The values in the table were not taken from experiment but calculated with PBE in FLEUR MaX-R8.1: they gave the minimum direct gap and effective hole mass of 13 crystals that contain mercury. The calculations started from structures that had been relaxed with PBEsol. Unlike the other columns, the mean atomic mass was not calculated but taken from the chemical formula.

```
crystal,minimum direct gap (eV),hole mass (mₑ),mean atomic mass (u)
K4HgAs2 (R-3m),0.88,1.948,72.4
HgTe (P3_221),0.58,0.644,164.1
Hg2PbSeS2 (I-4m2),0.54,0.381,125.2
MgHgS2 (P-4m2),1.18,0.370,72.3
BeHgS2 (R3m),0.91,0.361,68.4
Zn2HgSeS2 (P3m1),0.64,0.217,79.1
ZnHgS2 (P3m1),0.49,0.213,82.5
ZnHgS2 (P-4m2),0.59,0.190,82.5
MgHgTe2 (P3m1),0.33,0.128,120.0
CdHgS2 (P-4m2),0.30,0.119,94.3
MgCdHgSe3 (P3m1),0.31,0.113,95.7
Zn2HgTe3 (P6_3mc),0.34,0.112,119.0
MgCdHgTe3 (P3m1),0.38,0.108,120.0
```

The largest effective hole mass in the table belonged to K4HgAs2, at 1.948 mₑ, while MgCdHgTe3 had the smallest effective hole mass, at 0.108 mₑ. On the whole, the effective hole mass was larger where the minimum direct gap was larger. Comparing BeHgS2 with HgTe gave a counterexample. The minimum direct gap of BeHgS2, 0.91 eV, was larger than that of HgTe, 0.58 eV, whereas its effective hole mass, 0.361 mₑ, was smaller than the 0.644 mₑ found for HgTe. Another departure appeared when Zn2HgSeS2 was compared with Hg2PbSeS2. Although Zn2HgSeS2 had a larger minimum direct gap (0.64 eV versus 0.54 eV), the effective hole mass we obtained for it, 0.217 mₑ, was smaller than that of Hg2PbSeS2, which was 0.381 mₑ.